Calculated band gaps of crystals of space group P4/mmm

Calculations with PBEsol in Elk give the band gaps of the 10 crystals of space group P4/mmm shown in the table. Before these calculations, the structures were relaxed with r2SCAN. The mean atomic mass is not a calculated result but follows from the chemical formula.

```
crystal    band gap (eV)  mean atomic mass (u)
TaCuIr2             0.00                   157
Rh2WMo              0.00                   121
TiCo2Ir             0.00                    89
Ba2SO               1.58                    81
CsSnBrCl2           0.44                    80
Sr2SO               2.13                    56
Ti3AlCu2            0.00                    50
Mg2SeS              2.12                    40
Ca2SO               2.23                    32
Mg2SO               3.13                    24
```

The series Mg2SO 3.13 eV, Ca2SO 2.23 eV, Sr2SO 2.13 eV, Ba2SO 1.58 eV, differing by one element down a group, shows a band gap falling at every step. Band gap and mean atomic mass tend to move in opposite directions, a larger band gap mostly going with a lower mean atomic mass. Ba2SO departs from this: its band gap is larger than that of Ti3AlCu2 (1.58 eV against 0.00 eV), yet its mean atomic mass is higher (81 u against 50 u). For the 5 crystals that contain sulfur, the mean band gap is 2.24 eV, against 0.09 eV for the others.